Calculated maximum zone-centre phonon frequency without LO shift, mean nearest-neighbour distance, band gap and density of crystals that contain sodium

We look at 12 crystals that contain sodium in this table. The columns hold the maximum zone-centre phonon frequency without LO shift, mean nearest-neighbour distance, band gap and density. Every value was calculated with VASP 6.6.1 using PBE.

| crystal | max. phonon at Γ, no LO shift (cm⁻¹) | mean nearest-neighbour distance (Å) | band gap (eV) | density (g/cm³) |
|---|---|---|---|---|
| Na4NCl (P-6m2) | 304 | 2.60 | 0.00 | 1.8 |
| Na6BiP (P-6m2) | 210 | 2.97 | 0.00 | 2.8 |
| NaMgAs (P4/nmm) | 304 | 2.80 | 0.96 | 2.9 |
| Na2TeO4 (Fddd) | 777 | 1.99 | 2.28 | 3.5 |
| Na2TaSbO6 (R-3) | 864 | 2.07 | 2.73 | 6.1 |
| BaNaIn3P4 (P-43m) | 347 | 2.69 | 0.00 | 3.9 |
| K2NaGaAs2 (Ibam) | 215 | 2.90 | 0.79 | 3.1 |
| KNaNbVO6 (Pmmm) | 812 | 2.08 | 0.53 | 4.2 |
| Na2CdSn (P6_3/mmc) | 166 | 3.14 | 0.00 | 4.1 |
| NaYbS2 (R-3m) | 278 | 2.76 | 2.38 | 4.9 |
| NaScO2 (I4_1/amd) | 465 | 2.14 | 3.49 | 3.6 |
| NaZnAs (P4/nmm) | 217 | 2.77 | 0.36 | 4.3 |

- Now compare mean nearest-neighbour distance and maximum zone-centre phonon frequency without LO shift. Crystals with a larger mean nearest-neighbour distance mostly have a lower maximum zone-centre phonon frequency without LO shift. This is a tendency, not a strict rule.
- Here is a case that breaks the rule. NaMgAs has a mean nearest-neighbour distance of 2.80 Å, NaYbS2 one of 2.76 Å. So the mean nearest-neighbour distance is larger for NaMgAs. Its maximum zone-centre phonon frequency without LO shift is 304 cm⁻¹, though, and that is higher than 278 cm⁻¹ for NaYbS2.
- Split the table in two. The 4 crystals that contain oxygen have a mean maximum zone-centre phonon frequency without LO shift of 730 cm⁻¹. The others have a mean of 255 cm⁻¹.

Expect the measured band gap to be larger than the one from PBE. That is the usual case.